## The Drude plasma energy, density of states near the Fermi level and mean nearest-neighbour distance of crystals of three elements

For 16 crystals of three elements we have calculated the Drude plasma energy, density of states near the Fermi level and mean nearest-neighbour distance with PBE, using Quantum ESPRESSO 7.5, and the results are collected in the following table. Unlike the other columns, the mean atomic mass is not calculated but follows from the formula alone.

```
crystal                mean atomic mass (u)  Drude plasma energy (eV)  DOS within 0.2 eV of the Fermi level (states/eV per atom)  mean nearest-neighbour distance (Å)
MoSiC2 (P-4m2)                         37.0                      5.29                                                        0.7                                1.946
NbSiC2 (P-4m2)                         36.3                      4.55                                                        0.7                                1.973
TaVN (P3m1)                            82.0                      4.99                                                        0.5                                2.072
TiTaC2 (P4/mmm)                        63.2                      6.24                                                        0.3                                2.200
ZrHfN2 (P4/mmm)                        74.4                      8.88                                                        0.3                                2.283
Hf2CN (P4/mmm)                         95.7                      6.39                                                        0.2                                2.298
HfCoSi (half-Heusler)                  88.5                      2.99                                                        1.4                                2.505
FeNi2Pt (P3m1)                         92.1                      5.57                                                        1.2                                2.529
Al2RhIr (Heusler)                      87.3                      4.69                                                        0.3                                2.607
V2AlCu (P3m1)                          48.1                      3.68                                                        1.0                                2.638
Ti2AlCu (P3m1)                         46.6                      2.75                                                        0.6                                2.688
LiAg2Ge (Heusler)                      73.8                      6.25                                                        0.3                                2.785
ScInPd2 (Heusler)                      93.2                      5.66                                                        0.5                                2.854
Li2AgPb (F-43m)                        82.2                      6.14                                                        0.3                                2.918
ScInAg2 (Heusler)                      93.9                      4.56                                                        0.4                                2.946
LiMg2Tl (Heusler)                      65.0                      4.86                                                        0.3                                3.035
```

Of all the crystals in the table, ZrHfN2 has the highest Drude plasma energy, 8.88 eV, and Ti2AlCu the lowest, 2.75 eV. On the whole, the density of states near the Fermi level is lower where the Drude plasma energy is higher. This is a tendency, not a strict law. FeNi2Pt is an exception: its Drude plasma energy is higher than that of ScInAg2 (5.57 eV against 4.56 eV), yet its density of states near the Fermi level is higher, 1.2 states/eV per atom against 0.4 states/eV per atom.